# Calculated substitution energy and density of states near the Fermi level of point defects in crystals that contain carbon

For each of 7 point defects in crystals that contain carbon, the substitution energy and density of states near the Fermi level given in the table were obtained from PBEsol calculations carried out with CP2K.

| crystal | crystal structure | defect | substitution energy (eV) | DOS within 0.4 eV of the Fermi level (states/eV per atom) |
|---|---|---|---|---|
| HfTi3CN | Amm2 | Zr-doped, cell of 24 atoms | 0.23 | 0.58 |
| TiW2CN2 | P-6m2 | Bi-doped, cell of 24 atoms | 8.56 | 0.32 |
| Ti2CN | P4/mmm | B-doped, cell of 32 atoms | 0.88 | 0.29 |
| ZrHfCN | R3m | P-doped, cell of 32 atoms | 3.29 | 0.25 |
| Si2GeC | R3m | As-doped, cell of 32 atoms | -0.38 | 0.15 |
| Si5C | I-4m2 | Co-doped, cell of 54 atoms | 0.12 | 0.15 |
| Si3Ge2C | P3m1 | P-doped, +2.25% biaxial strain in the (0001) plane, cell of 24 atoms | -2.79 | 0.14 |

The density of states near the Fermi level ranges from 0.14 states/eV per atom for P-doped Si3Ge2C to 0.58 states/eV per atom for Zr-doped HfTi3CN. The data suggest a general tendency: where the substitution energy is higher, the density of states near the Fermi level is usually higher too. An exception is P-doped ZrHfCN. Its substitution energy (3.29 eV) is higher than that of Zr-doped HfTi3CN (0.23 eV), yet its density of states near the Fermi level, 0.25 states/eV per atom, is lower than the 0.58 states/eV per atom of Zr-doped HfTi3CN. The mean density of states near the Fermi level is 0.40 states/eV per atom for the 3 entries that contain titanium and 0.17 states/eV per atom for all other entries.